Selected crystals that contain hydrogen: calculated band gap and minimum optical phonon frequency

The 10 crystals that contain hydrogen below are listed with their band gap and minimum optical phonon frequency, computed by LDA in SIESTA 5.4.2.

\begin{tabular}{lrr}
\hline
crystal & band gap (eV) & min. optical phonon at Γ (cm⁻¹) \\
\hline
TiSnH6 (Fm-3m) & 0.0 & -359 \\
SnPbSbH (Amm2) & 0.0 & -27 \\
BaSrH4 (P4/mmm) & 0.3 & 95 \\
Li2PdH4 (I4/mmm) & 0.9 & 247 \\
Mg3SbH3 (Pm-3m) & 1.3 & -402 \\
Mg3AsH3 (Pm-3m) & 1.8 & -265 \\
Mg3PH3 (Pm-3m) & 2.1 & -232 \\
Na2CaH2Cl2 (P4/mmm) & 2.2 & -400 \\
Mg3H3N (Pm-3m) & 3.3 & 187 \\
KMgHBr2 (Pmmm) & 3.9 & 73 \\
\hline
\end{tabular}

The minimum optical phonon frequency is highest for Li2PdH4 and lowest for Mg3SbH3, at 247 cm⁻¹ and -402 cm⁻¹ respectively. No trend linking band gap to minimum optical phonon frequency is evident in the data.

Phonon frequencies below zero in the table represent imaginary modes. Any such mode shows that the structure in this form is not stable.